# Comparing lattice parameter c and formation energy in crystals of space group R32 that contain oxygen

Here we have 7 crystals of space group R32 that contain oxygen, and for each one the table lists the lattice parameter c and formation energy, all calculated with optB88-vdW in SIESTA.

| crystal | c (Å) | formation energy (eV/atom) |
|---|---|---|
| Y2TiPbO6 | 15.08 | −3.0324 |
| Y2SnPbO6 | 15.06 | −2.5645 |
| Y2ZrPbO6 | 14.72 | −3.1412 |
| AlInO3 | 13.71 | −2.5851 |
| LaAl2BiO6 | 13.18 | −3.0364 |
| LaScAl2O6 | 12.99 | −3.5841 |
| LaLuAl2O6 | 12.98 | −3.6328 |

Broadly, crystals with a larger lattice parameter c also have a higher formation energy, though not every pair follows this. Take Y2TiPbO6 and Y2SnPbO6, though. The lattice parameter c of Y2TiPbO6 is larger, 15.08 Å to 15.06 Å, but its formation energy, at −3.0324 eV/atom, is lower than the −2.5645 eV/atom of Y2SnPbO6. Of all the crystals here, Y2SnPbO6 gives the highest formation energy, −2.5645 eV/atom, and LaLuAl2O6 the lowest formation energy, −3.6328 eV/atom. If we take just the 3 crystals that contain lanthanum, their formation energy averages −3.4178 eV/atom, against −2.8308 eV/atom for the other crystals.